# Crystals with the rock-salt structure that contain selenium: calculated formation energy, elastic constant C44, transverse speed of sound and shear modulus

The formation energy, elastic constant C44, transverse speed of sound and shear modulus of 10 crystals with the rock-salt structure that contain selenium were calculated with PBEsol in VASP 6.6.1, and the results are collected in the following table.

```
crystal  formation energy (eV/atom)  C44 (GPa)  transverse speed of sound (km/s)  shear modulus (GPa)
MgSe                          −1.27      43.14                             3.240                   45
MnSe                          −0.30      27.70                             2.464                   38
EuSe                          −2.09      23.65                             2.248                   37
CuSe                          −0.09      22.13                             2.218                   36
CaSe                          −2.04      27.10                             2.983                   35
CdSe                          −0.47      25.22                             2.069                   31
SrSe                          −2.07      21.34                             2.511                   29
BaSe                          −2.03      15.40                             2.112                   23
HgSe                          −0.11      19.66                             1.484                   22
InSe                          −0.44      13.11                             1.518                   15
```

Broadly speaking, the crystals with a higher elastic constant C44 are also those with a higher shear modulus, though the link is a tendency rather than a rule. A case that runs against it is CaSe, whose elastic constant C44 of 27.10 GPa exceeds the 23.65 GPa of EuSe, while its shear modulus of 35 GPa is lower than the value for EuSe, 37 GPa. Along MgSe 45 GPa, CaSe 35 GPa, SrSe 29 GPa, BaSe 23 GPa, where only one element is exchanged for its heavier neighbour in the same group, the shear modulus goes down each time.